Crystals of space group P4/mmm that contain antimony: density and lattice parameter a

For 6 crystals of space group P4/mmm that contain antimony, the density and lattice parameter a were calculated with r2SCAN+rVV10 in VASP and are given in the table. Mean atomic masses are taken from the chemical formula and are not results of the calculations.

```
crystal  density (g/cm³)  a (Å)  mean atomic mass (u)
BiSb                8.64  3.173                165.37
PbSb                8.83  3.115                164.48
Sb                  6.95  3.082                121.76
InSb                6.92  3.035                118.29
GaInSb2             6.89  4.192                107.02
SbAs                6.64  2.944                 98.34
```

The highest density in the table is found for PbSb (8.83 g/cm³), the lowest for SbAs (6.64 g/cm³). A tendency is seen for the density to be higher in crystals whose mean atomic mass is higher. This does not hold for BiSb and PbSb. The mean atomic mass of BiSb is higher, 165.37 u against 164.48 u, while its density is lower, 8.64 g/cm³ against 8.83 g/cm³.